For 6 chromium-doped crystals, the distance to the site's neighbours, maximum gap near the Fermi level and maximum atomic spin moment shown below come from calculations with r2SCAN, run in the unnamed code.

```
crystal  crystal structure                      defect  mean distance to neighbours (Å)  max. gap near the Fermi level (eV)  max. spin moment of an atom (μB)
BiFeO3                 R3c  Cr-doped, cell of 30 atoms                            1.995                                 1.3                               3.9
ZnTe              wurtzite  Cr-doped, cell of 36 atoms                            2.706                                 1.2                               3.8
ZnS                 P6_3mc  Cr-doped, cell of 36 atoms                            2.384                                 1.2                               3.5
Al2O3                 R-3c  Cr-doped, cell of 40 atoms                            1.970                                 3.9                               2.5
GaN            zinc blende  Cr-doped, cell of 54 atoms                            1.954                                 1.4                               2.4
CdSe              wurtzite  Cr-doped, cell of 36 atoms                            2.541                                 0.5                               3.7
```

As a rule, the distance to the site's neighbours falls as the maximum gap near the Fermi level rises in this table. Cr-doped ZnTe and Cr-doped CdSe go against this tendency. Cr-doped ZnTe has the larger maximum gap near the Fermi level (1.2 eV against 0.5 eV), yet its distance to the site's neighbours is larger than that of Cr-doped CdSe: 2.706 Å compared with 2.541 Å. Cr-doped Al2O3 tops the list for maximum gap near the Fermi level with 3.9 eV, while Cr-doped CdSe comes last with 0.5 eV.